Volume per atom and density of states near the Fermi level for a set of crystals that contain boron

We calculated the volume per atom and density of states near the Fermi level of 10 crystals that contain boron with PBEsol in VASP 6.6.1 and give the results in the table. The mean atomic mass needs no calculation of the crystal. It is fixed by the chemical formula.

| crystal | structure | mean atomic mass (u) | volume per atom (Å³) | DOS within 0.2 eV of the Fermi level (states/eV per atom) |
|---|---|---|---|---|
| In3BAs4 | R3m | 82 | 24.57 | 0.059 |
| In2BSbAs2 | I-4m2 | 85 | 24.52 | 0.223 |
| NbPb2B | R3m | 130 | 20.72 | 0.514 |
| ScGa3B3 | R3m | 41 | 16.36 | 0.356 |
| AuSiB | P6_3/mmc | 79 | 13.68 | 0.156 |
| ZnNiB | Pmn2_1 | 45 | 10.49 | 0.339 |
| GaInB2N4 | P4/mmm | 33 | 9.09 | 0.093 |
| Co2MoB4 | Immm | 37 | 8.04 | 0.261 |
| B5P2N3 | R3m | 16 | 8.02 | 0.060 |
| Fe2CoCuB4 | Imm2 | 35 | 7.86 | 0.508 |

The mean atomic mass and the volume per atom tend to go together. A higher mean atomic mass usually comes with a larger volume per atom. NbPb2B and In3BAs4 go the other way. Although the mean atomic mass of NbPb2B is higher (130 u versus 82 u), its volume per atom of 20.72 Å³ is smaller than the 24.57 Å³ found for In3BAs4. Averaged over the 3 crystals that contain indium, the volume per atom is 19.39 Å³. Over the rest it is 12.17 Å³.